For each of 9 point defects in crystals that contain selenium, the table gives the distance to the site's neighbours and maximum atomic spin moment, computed with PBEsol using the Quantum ESPRESSO code.

| crystal | crystal structure | defect | mean distance to neighbours (Å) | max. spin moment of an atom (μB) |
|---|---|---|---|---|
| NbSe2Br2 | – | Hf-doped, sheet, cell of 30 atoms | 2.78 | 0.48 |
| Cd4Te3Se | R3m | 25% V | 2.68 | 2.45 |
| CdSeO3 | Pnma | 8.33% N | 1.75 | 0.44 |
| Cd2SeS | P-4m2 | 25% Mn | 2.43 | 3.99 |
| Bi2SeO2 | I4/mmm | P-doped, cell of 25 atoms | 2.59 | 0.42 |
| Fe5CuSe6 | P-3m1 | 16.7% P | 2.35 | 1.33 |
| MoSe2 | – | Fe-doped, sheet, cell of 36 atoms | 2.40 | 1.34 |
| Mg3ZnCd2Se6 | Cm | 5.56% P | 2.50 | 0.25 |
| Mo2SeS3 | – | 25% In, sheet | 2.60 | 0.12 |

The distance to the site's neighbours and the maximum atomic spin moment show no clear relation to each other here. Although Cd2SeS with 25% Mn and Fe-doped MoSe2 barely differ in distance to the site's neighbours (2.43 Å and 2.40 Å), their maximum atomic spin moment is clearly different (3.99 μB and 1.34 μB).